We report here the density and volume per atom of 15 crystals of two elements, as calculated at the LDA level in VASP. The mean atomic mass is not a calculated quantity but follows directly from the chemical formula.

```
crystal   structure  density (g/cm³)  mean atomic mass (u)  volume per atom (Å³)
LaB6          Pm-3m              4.9                    29                  9.84
HfO2       P4_2/nmc             11.1                    70                 10.49
AlNi3         Fm-3m              7.9                    51                 10.61
NiSi          P2_13              6.6                    43                 10.88
Cu3Ge          Pmmn              9.2                    66                 11.85
Ta2N          P-31m             16.1                   125                 12.90
CuAu           R-3m             15.3                   130                 14.16
HfRu3    Cu3Au type             13.8                   120                 14.54
ZnAg         P4/mmm              9.8                    87                 14.71
ZnRe2      fluorite             15.8                   146                 15.36
CsO2           Cmmm              5.1                    55                 17.90
SrAg5        P6/mmm              8.7                   104                 20.02
TaSb      rock salt             11.8                   151                 21.28
AgPt3     ReO3 type             10.3                   173                 28.04
CsMg3          Pmm2              2.5                    51                 33.62
```

The mean atomic mass and the density broadly increase together across the table. This tendency is not without exceptions. AgPt3 has a higher mean atomic mass than Ta2N (173 u against 125 u), yet its density is lower (10.3 g/cm³ against 16.1 g/cm³). The volume per atom of AgPt3, 28.04 Å³, exceeds that of Ta2N, 12.90 Å³, by enough to outweigh its heavier atoms, so AgPt3 is the less dense crystal. Of the crystals considered, Ta2N has the highest density, at 16.1 g/cm³, whereas CsMg3, at 2.5 g/cm³, has the lowest.